Net spin moments per atom of crystals that contain lanthanum

For 14 crystals that contain lanthanum, the net spin moments per atom were calculated with HSE06 using the unnamed plane-wave code, and the results are collected in the table below. Each structure had already been relaxed with PBE, and these calculations were performed on the resulting geometries. The mean atomic mass listed here requires no calculation beyond averaging the atomic masses in the formula.

```
crystal       structure  mean atomic mass (u)  net moment per atom (μB)
La2ScFeO6         P-6m2                 47.46                     0.500
La2HfCoO6         Fm-3m                 61.12                     0.300
Ba3LaRu2O9     P6_3/mmc                 59.80                     0.333
LaTiAl2O6           R32                 33.67                     0.100
La4NiPdO8          C2/m                 60.62                     0.143
LaMn2Ir2As12       C2/m                 90.13                     0.059
BaLaRu2O6         Fm-3m                 57.44                     0.300
La2ScTiO6          I4/m                 46.66                     0.098
LaYFe2O6         P4/mmm                 43.55                     1.000
LaMnO3             R-3c                 48.37                     0.800
CaLaRu2O6         Fm-3m                 47.71                     0.300
LaErO3             P3m1                 70.83                     0.600
La2AlRuO6        P4/mmm                 50.19                     0.100
La2TiCoO6         Fm-3m                 48.06                     0.300
```

Within this set, knowing the net spin moment per atom of a crystal says little about its mean atomic mass. Of the crystals listed, LaYFe2O6 has the largest net spin moment per atom, at 1.000 μB, and LaMn2Ir2As12 the smallest net spin moment per atom, at 0.059 μB.